## Calculated density and mean nearest-neighbour distance for crystals of space group R3m that contain arsenic

For 11 crystals of space group R3m that contain arsenic we computed the density and mean nearest-neighbour distance with LAK in VASP, and the results are collected in the table. The mean atomic mass is not a calculated property here. It is taken straight from the composition given by the formula.

```json
[
  {"crystal": "ZnBiAsSe", "density (g/cm³)": 5.7, "mean atomic mass (u)": 107.1, "mean nearest-neighbour distance (Å)": 2.595},
  {"crystal": "GaInSbAs", "density (g/cm³)": 5.2, "mean atomic mass (u)": 95.3, "mean nearest-neighbour distance (Å)": 2.602},
  {"crystal": "GaIn6As7", "density (g/cm³)": 5.2, "mean atomic mass (u)": 91.6, "mean nearest-neighbour distance (Å)": 2.646},
  {"crystal": "In4SbAsP2", "density (g/cm³)": 5.0, "mean atomic mass (u)": 89.7, "mean nearest-neighbour distance (Å)": 2.650},
  {"crystal": "In4As3P", "density (g/cm³)": 5.1, "mean atomic mass (u)": 89.4, "mean nearest-neighbour distance (Å)": 2.649},
  {"crystal": "In2AsP", "density (g/cm³)": 4.9, "mean atomic mass (u)": 83.9, "mean nearest-neighbour distance (Å)": 2.621},
  {"crystal": "Al3Ga2Sb3As2", "density (g/cm³)": 4.4, "mean atomic mass (u)": 73.6, "mean nearest-neighbour distance (Å)": 2.583},
  {"crystal": "Ga2AsP", "density (g/cm³)": 4.5, "mean atomic mass (u)": 61.3, "mean nearest-neighbour distance (Å)": 2.419},
  {"crystal": "GaBAs2", "density (g/cm³)": 5.1, "mean atomic mass (u)": 57.6, "mean nearest-neighbour distance (Å)": 2.203},
  {"crystal": "Al2AsP", "density (g/cm³)": 3.0, "mean atomic mass (u)": 40.0, "mean nearest-neighbour distance (Å)": 2.407},
  {"crystal": "Mg2AsCl", "density (g/cm³)": 2.5, "mean atomic mass (u)": 39.7, "mean nearest-neighbour distance (Å)": 2.533}
]
```

There is a tendency in the table: a higher mean atomic mass mostly comes with a larger mean nearest-neighbour distance. Compare ZnBiAsSe with In4As3P. Although ZnBiAsSe has a higher mean atomic mass (107.1 u versus 89.4 u), its mean nearest-neighbour distance is smaller (2.595 Å versus 2.649 Å). The mean nearest-neighbour distance rises step by step in the series Al2AsP 2.407 Å, Ga2AsP 2.419 Å, In2AsP 2.621 Å, where only one element changes, each time to the one below it in the same group.

A word of caution: whether each of these crystals can be made is not something these calculations show. Some exist only on paper.